Data set on crystals that contain tin: maximum zone-centre phonon frequency without LO shift and minimum optical phonon frequency

The table below lists the maximum zone-centre phonon frequency without LO shift and minimum optical phonon frequency of 12 crystals that contain tin, as calculated with SevenNet-l3i5 in SevenNet.

```
crystal     structure  max. phonon at Γ, no LO shift (cm⁻¹)  min. optical phonon at Γ (cm⁻¹)
SnAsO3          Fm-3m                                 643.1                          -228.68
SnPbSeO2       P4/mmm                                 495.6                          -157.13
Nb2SnPb3O9      P-3m1                                 745.1                          -151.64
ZrTiSn2O6        Amm2                                 833.1                          -116.35
RbLaSn2O6       I-42m                                 669.0                          -106.04
TiSnO4           Cmmm                                 724.6                           -96.72
Mg4SnTe2S3       I4mm                                 346.7                           -74.30
BaCuSnS4         I4mm                                 286.1                           -57.45
WSnO5              Pm                                 848.3                           -41.96
Hf3SnO8         I-42m                                 700.4                            22.02
NbSi5SnC5          Pm                                 879.3                            57.14
ZnSnO3            R-3                                 588.2                           102.59
```

The lowest maximum zone-centre phonon frequency without LO shift was calculated for BaCuSnS4, 286.1 cm⁻¹, whereas NbSi5SnC5 reaches the highest maximum zone-centre phonon frequency without LO shift in the set, 879.3 cm⁻¹. For the crystals listed here, the maximum zone-centre phonon frequency without LO shift and the minimum optical phonon frequency appear to be unrelated. Imaginary phonon frequencies are listed in the table as negative numbers. Where such a value appears, the structure is not stable in the form given.